Calculations with HSE06@PBE in GPAW give the electron affinity, ionisation energy and minimum direct gap for the 18 films that contain germanium in the table below. The atomic positions and cell shapes come from an earlier relaxation with PBEsol.

| crystal | crystal structure | film | electron affinity (eV) | ionisation energy (eV) | minimum direct gap (eV) |
|---|---|---|---|---|---|
| GeSnO4(100) | Cmmm | 6.5 Å | 6.9 | 9.54 | 2.7 |
| GeO2(100) | Pbcn | 8.7 Å | 6.3 | 9.76 | 3.6 |
| Si2Ge2Cl(010) | – | 13 Å, H-capped, Cl at the surface | 5.0 | 5.93 | 1.2 |
| Ge2N2O(110) | Cmc2_1 | 4.9 Å | 4.3 | 7.52 | 3.5 |
| MgGeO3(001) | C2/c | 7.6 Å | 4.3 | 7.94 | 3.7 |
| CdGeP2(110) | I-42d | 4.0 Å | 4.1 | 6.05 | 1.9 |
| Si3GeO8(010) | Immm | 9.0 Å | 4.1 | 9.14 | 5.0 |
| Ge4SnTe5(010) | Cm | 6.3 Å | 4.1 | 4.77 | 0.7 |
| Ge3Sn3Te3SeS2(010) | Cm | 6.2 Å | 3.8 | 4.71 | 0.9 |
| Al2SiGeO7(010) | Cm | 11.8 Å | 3.7 | 8.50 | 4.9 |
| SiGe7(110) | C2/m | 13.0 Å, H-capped | 3.6 | 4.73 | 1.1 |
| SiGe5(010) | Imm2 | 18.0 Å, H-capped | 3.5 | 4.63 | 1.4 |
| SiGe4(100) | C2/m | 11.5 Å, H-capped | 3.3 | 4.91 | 1.7 |
| SrAlGeH(11-20) | P3m1 | 8.5 Å | 3.2 | 4.19 | 1.3 |
| Si2Ge(010) | Imma | 5.8 Å, H-capped | 2.9 | 4.90 | 2.0 |
| HfGeO4(010) | P2_1/m | 5.8 Å | 2.8 | 9.03 | 6.2 |
| Na3AlGeSe(010) | Ima2 | 13.8 Å | 1.9 | 2.87 | 1.2 |
| K2GeF6(10-10) | P-3m1 | 9.7 Å | 0.9 | 9.23 | 8.3 |

The minimum direct gap is largest for K2GeF6(10-10), at 8.3 eV, and smallest for Ge4SnTe5(010), at 0.7 eV. Crystals with a higher ionisation energy mostly have a larger minimum direct gap as well.

GeSnO4(100) and Al2SiGeO7(010) go against this. Although GeSnO4(100) has the higher ionisation energy of the two (9.54 eV and 8.50 eV), its minimum direct gap of 2.7 eV is smaller than the 4.9 eV of Al2SiGeO7(010). If we take the 7 crystals that contain oxygen, their minimum direct gap averages 4.2 eV. For the rest of the table the average is 2.0 eV. The ionisation energy hardly differs between Si3GeO8(010) (9.14 eV) and K2GeF6(10-10) (9.23 eV). Their minimum direct gaps, however, are quite different, 5.0 eV against 8.3 eV.